### Computed mean nearest-neighbour distance and density for crystals that contain copper

For 8 crystals that contain copper, the table gives the mean nearest-neighbour distance and density as LDA calculations in the unnamed plane-wave code yield them.

```
crystal	structure	mean nearest-neighbour distance (Å)	density (g/cm³)
CuSiO3	Pmn2_1	1.646	4.02
Cu2SeO	C2	2.036	6.51
Fe2CuSe4	spinel	2.307	7.02
Co2CuSe4	spinel	2.321	7.11
ScCuAsCl	R3m	2.409	4.29
VNiCu	Imm2	2.455	8.72
La2GaNi8Cu	P-6m2	2.466	8.90
Sc3HfCu8	R3m	2.543	8.18
```

CuSiO3 has the smallest mean nearest-neighbour distance of the set and Sc3HfCu8 the largest, with 1.646 Å and 2.543 Å. Crystals with a larger mean nearest-neighbour distance tend to have a higher density as well. ScCuAsCl and Fe2CuSe4 run against this trend: ScCuAsCl has the larger mean nearest-neighbour distance (2.409 Å against 2.307 Å), yet its density is lower, 4.29 g/cm³ against 7.02 g/cm³.